# Calculated shear modulus and minimum optical phonon frequency for crystals of space group Cm that contain arsenic

For 13 crystals of space group Cm that contain arsenic, the shear modulus and minimum optical phonon frequency were computed at the PET-OMAD-S level with UPET 0.3.1. The values are given in the table.

```
crystal      shear modulus (GPa)  min. optical phonon at Γ (cm⁻¹)
In5Bi2AsP2                  19.9                               28
Ga2InBi2As                  18.8                               30
In3SbAs2                    22.7                               31
Ga2In2SbAs3                 26.1                               35
AlIn2BAs4                   32.8                               37
Al2In4SbAs5                 26.3                               40
GaIn4As5                    25.9                               46
Ga4InSb2As3                 29.1                               46
Ga3B3Sb4As2                 44.3                               52
Al4SbAs3                    34.0                               59
Ga6AsP5                     44.0                               66
InB7As3P5                   91.8                               67
Nb3AsP2                     88.1                              111
```

- The extremes of the shear modulus were 91.8 GPa for InB7As3P5 and 18.8 GPa for Ga2InBi2As.
- The data showed a general tendency for the minimum optical phonon frequency to be higher where the shear modulus was higher.
- The comparison of AlIn2BAs4 with GaIn4As5 ran counter to this: a shear modulus of 32.8 GPa against 25.9 GPa came with a minimum optical phonon frequency of 37 cm⁻¹ against 46 cm⁻¹, so the minimum optical phonon frequency of AlIn2BAs4 was lower.
- The 4 crystals that contain phosphorus had a mean shear modulus of 60.9 GPa, compared with 28.9 GPa for the others.